**Mean nearest-neighbour distance and density of crystals that contain tungsten**

For 11 crystals that contain tungsten, mean nearest-neighbour distance and density were calculated with PBE, using SIESTA 5.4.2. The table gives the results. Mean atomic masses come from the formulas, not from the calculations.

```
crystal    structure  mean atomic mass (u)  mean nearest-neighbour distance (Å)  density (g/cm³)
Ti4WC5          R-3m                 43.54                               2.1668              7.0
ZrWO5           Amm2                 50.72                               1.9235              5.8
LiInW2O8          P2                 51.45                               1.9034              7.0
NbWMoSi6        I4mm                 60.13                               2.6385              7.1
TaWCO           P3m1                 98.20                               2.0467             12.7
Ta2PtWSi4         Pm                106.64                               2.5088             11.6
Nb3W           Fm-3m                115.64                               2.8357             10.9
W3Mo2           C2/m                148.68                               2.7508             15.4
TiW7            P2/m                166.84                               2.7466             17.1
Ta3W4Mo           Pm                171.77                               2.6512             16.6
TaW6          I4/mmm                183.43                               2.7618             18.5
```

Crystals with a higher mean atomic mass mostly have a higher density as well. Nb3W and TaWCO go against this. Nb3W has the higher mean atomic mass (115.64 u against 98.20 u), yet its density is lower: 10.9 g/cm³ against 12.7 g/cm³. Volume per atom decides it. For Nb3W it is 17.553 Å³, for TaWCO only 12.865 Å³. Because density is mean atomic mass over volume per atom, Nb3W ends up less dense than TaWCO in spite of its heavier atoms. TaW6 has the highest density in the table, 18.5 g/cm³. ZrWO5 has the lowest, 5.8 g/cm³.

PBE usually gives volumes slightly larger than measured, and so densities slightly too low.